## Density, mean nearest-neighbour distance and bulk modulus of crystals with the cubic perovskite structure

Calculations with AFQMC in the unnamed code with VASP 6.6.1 gave the density, mean nearest-neighbour distance and bulk modulus of 8 crystals with the cubic perovskite structure, which are collected in the table. Unlike the other columns, the mean atomic mass was not calculated but derived from the formula.

```
crystal	density (g/cm³)	mean nearest-neighbour distance (Å)	bulk modulus (GPa)	mean atomic mass (u)
CaSiO3	4.22	1.936	241.6	23
SiPbO3	9.34	2.000	231.4	57
CaGeO3	5.13	2.021	206.9	32
SrGeO3	6.33	2.055	211.2	42
MgTiO3	3.63	2.059	208.5	24
SrTiO3	5.14	2.110	192.2	37
KZnF3	4.02	2.195	77.2	32
RbZnF3	4.99	2.222	86.2	42
```

Among these crystals the mean nearest-neighbour distance is largest for RbZnF3 (2.222 Å) and smallest for CaSiO3 (1.936 Å). In general, the bulk modulus is lower where the mean nearest-neighbour distance is larger. Compared with CaGeO3, SrGeO3 has a larger mean nearest-neighbour distance, 2.055 Å against 2.021 Å. Its bulk modulus, however, is higher: 211.2 GPa against 206.9 GPa.